Calculated minimum direct gap, electron affinity and ionisation energy of 17 films that contain magnesium are collected in the table. All values were obtained with PBE0@PBE in GPAW. The geometries entering these calculations had been relaxed with PBEsol.

```
crystal	crystal structure	film	minimum direct gap (eV)	electron affinity (eV)	ionisation energy (eV)
MgGeSe3(11-20)	R3c	13.2 Å	1.92	4.948	6.9
MgGeO3(001)	C2/c	7.6 Å	4.47	3.892	8.3
MgZn4S5(100)	I-4	17.1 Å	3.48	3.727	7.2
Mg3P2(11-20)	P-3m1	6.2 Å	1.99	3.396	5.4
MgZnTe2(11-20)	R3m	6.6 Å	3.47	3.040	6.3
MgCdS2(11-20)	P3m1	6.1 Å	4.29	2.981	7.3
Mg2SnO4(010)	Pbam	14.7 Å	5.53	2.980	8.4
MgZn2SeS2(11-20)	P3m1	5.9 Å	4.32	2.764	7.1
Mg2PCl(11-20)	P-6m2	6.7 Å	3.28	2.666	5.8
CaMg2Bi2(0001)	P-3m1	7.6 Å	1.91	2.632	4.5
MgZnSeS(11-20)	P3m1	4.0 Å	4.91	2.630	7.5
Mg2CdO3(110)	I4/mmm	8.9 Å	4.41	2.540	6.1
MgWO4(110)	I4_1/amd	9.5 Å	6.36	2.479	8.8
SrMgO2(001)	Pnma	16.3 Å	5.15	2.006	7.2
MgS(10-10)	P6_3mc	3.5 Å	5.36	1.998	7.3
KMgSb(10-10)	P6_3mc	8.3 Å	1.96	1.365	3.3
Sr2MgH6(10-10)	P-3m1	18.7 Å	3.15	0.698	3.8
```

A larger minimum direct gap is, in most cases, accompanied by a higher ionisation energy. Compared with MgGeSe3(11-20), Mg2PCl(11-20) has a larger minimum direct gap (3.28 eV against 1.92 eV) but a lower ionisation energy (5.8 eV against 6.9 eV), contrary to the trend. A further exception involves Mg2CdO3(110) and MgZn4S5(100): Mg2CdO3(110) has the larger minimum direct gap (4.41 eV against 3.48 eV for MgZn4S5(100)), while its ionisation energy (6.1 eV) is lower than that of MgZn4S5(100) (7.2 eV). Crystals that contain oxygen, 5 in number, have a mean minimum direct gap of 5.18 eV, whereas the others have one of 3.34 eV.